**Volume per atom and bulk modulus of crystals of space group P-6m2 that contain tin**

The table lists the volume per atom and bulk modulus of 19 crystals of space group P-6m2 that contain tin, calculated with MACE-MPA-0 in MACE 0.3.16.

<table>
<tr><th>crystal</th><th>volume per atom (Å³)</th><th>bulk modulus (GPa)</th></tr>
<tr><td>SiSn</td><td>27.63</td><td>57.4</td></tr>
<tr><td>AgAu2Sn3</td><td>23.95</td><td>63.2</td></tr>
<tr><td>InAg6Sn</td><td>19.25</td><td>63.9</td></tr>
<tr><td>CdCu2Sn</td><td>19.23</td><td>67.3</td></tr>
<tr><td>Fe2SnPb</td><td>18.90</td><td>95.4</td></tr>
<tr><td>Au3Pd3Sn2</td><td>18.00</td><td>117.0</td></tr>
<tr><td>Ti12TlCd2Sn</td><td>17.99</td><td>110.0</td></tr>
<tr><td>Cu3Au3Sn2</td><td>17.54</td><td>88.7</td></tr>
<tr><td>Ti4GaSn</td><td>17.26</td><td>134.9</td></tr>
<tr><td>Na2SrSnO4</td><td>16.61</td><td>61.6</td></tr>
<tr><td>Ti3Fe3Sn2</td><td>16.20</td><td>91.3</td></tr>
<tr><td>YMn6SiGe2Sn3</td><td>16.19</td><td>97.1</td></tr>
<tr><td>Cu3Pd3Sn2</td><td>15.65</td><td>113.8</td></tr>
<tr><td>Fe3W3Sn2</td><td>15.55</td><td>136.8</td></tr>
<tr><td>V3Cu3Sn2</td><td>15.17</td><td>111.2</td></tr>
<tr><td>Mn3Cu3Sn2</td><td>15.03</td><td>73.0</td></tr>
<tr><td>Ni3Cu3Sn2</td><td>13.64</td><td>129.2</td></tr>
<tr><td>Co4GeSn</td><td>12.71</td><td>182.5</td></tr>
<tr><td>Sc2ZnSnO6</td><td>12.52</td><td>145.8</td></tr>
</table>

In most of the table, where the bulk modulus is higher, the volume per atom is smaller. Compare Au3Pd3Sn2 (bulk modulus 117.0 GPa, volume per atom 18.00 Å³) with Mn3Cu3Sn2 (bulk modulus 73.0 GPa, volume per atom 15.03 Å³). The bulk modulus is higher for Au3Pd3Sn2, but the volume per atom is larger, contrary to the tendency. In the same way, the volume per atom of Fe2SnPb (18.90 Å³) is larger than that of Na2SrSnO4 (16.61 Å³), even though Fe2SnPb has the higher bulk modulus of the two (95.4 GPa and 61.6 GPa respectively). The volume per atom is largest for SiSn (27.63 Å³) and smallest for Sc2ZnSnO6 (12.52 Å³).